**Calculated maximum zone-centre phonon frequency without LO shift, minimum optical phonon frequency and volume per atom of crystals of space group P6_3/mmc**

The maximum zone-centre phonon frequency without LO shift, minimum optical phonon frequency and volume per atom of 8 crystals of space group P6_3/mmc were computed with the unnamed code, using PBEsol, and are shown in the following table.

```
crystal  max. phonon at Γ, no LO shift (cm⁻¹)  min. optical phonon at Γ (cm⁻¹)  volume per atom (Å³)
YC6                                    1529.8                             92.7                 10.10
HfRe2                                   255.0                             73.2                 16.86
NaTaO2                                  660.2                             57.7                 10.79
SrIrAs                                  247.6                             51.4                 22.68
RbTlTe2                                 119.3                             21.3                 36.34
RbAuTe2                                 129.3                            -30.6                 32.27
ZnSiPb                                  181.5                            -36.9                 20.86
BaPdO3                                  593.6                            -60.3                 14.47
```

No crystal in the table exceeds the volume per atom of RbTlTe2, which is 36.34 Å³, and none falls below that of YC6, which is 10.10 Å³. If one sorts the crystals by maximum zone-centre phonon frequency without LO shift, the volume per atom mostly moves the other way: a higher maximum zone-centre phonon frequency without LO shift tends to come with a smaller volume per atom. Compare SrIrAs with ZnSiPb. The maximum zone-centre phonon frequency without LO shift of SrIrAs is higher (247.6 cm⁻¹ against 181.5 cm⁻¹), while its volume per atom is larger (22.68 Å³ against 20.86 Å³), contrary to the tendency. In the phonon table, a negative frequency stands for an imaginary one. An imaginary frequency means that the structure is not stable in this form.